Calculated maximum atomic spin moment and change in volume per atom for point defects in crystals that contain manganese

The table lists the maximum atomic spin moment and change in volume per atom of 11 point defects in crystals that contain manganese, calculated with PBE in VASP 6.6.1.

| crystal | crystal structure | defect | max. spin moment of an atom (μB) | change in volume (%) |
|---|---|---|---|---|
| KMnP | P4/nmm | 25% Rb, −1.5% biaxial strain in the (001) plane | 1.70 | 2.2 |
| MnCo2Ge | Heusler | 25% Ni | 3.23 | 1.6 |
| Mn3Cd2O8 | P6_3mc | F-doped, cell of 26 atoms | 3.55 | 1.4 |
| Mn2Al5 | P4/mbm | 12.5% Zn | 2.06 | 1.0 |
| MnPtSb | half-Heusler | Pb-doped, cell of 24 atoms | 3.88 | 0.6 |
| MnPd | CsCl type | Zn-doped, cell of 32 atoms | 3.90 | -0.2 |
| CsMn2P2 | I4/mmm | 10% Cu | 2.21 | -0.2 |
| MnNiGe | P6_3/mmc | 16.7% Al, −2% biaxial strain in the (0001) plane | 2.73 | -0.4 |
| Mn2BiSb | P-6m2 | 25% Pb | 3.40 | -0.7 |
| CaMnSi | P4/nmm | 12.5% Fe | 2.16 | -0.9 |
| MnS2 | Pa-3 | 25% Fe | 1.18 | -1.4 |

In this table the change in volume per atom and the maximum atomic spin moment show no clear relation. Zn-doped MnPd has the largest maximum atomic spin moment in the table, 3.90 μB, and MnS2 with 25% Fe has the smallest maximum atomic spin moment, 1.18 μB.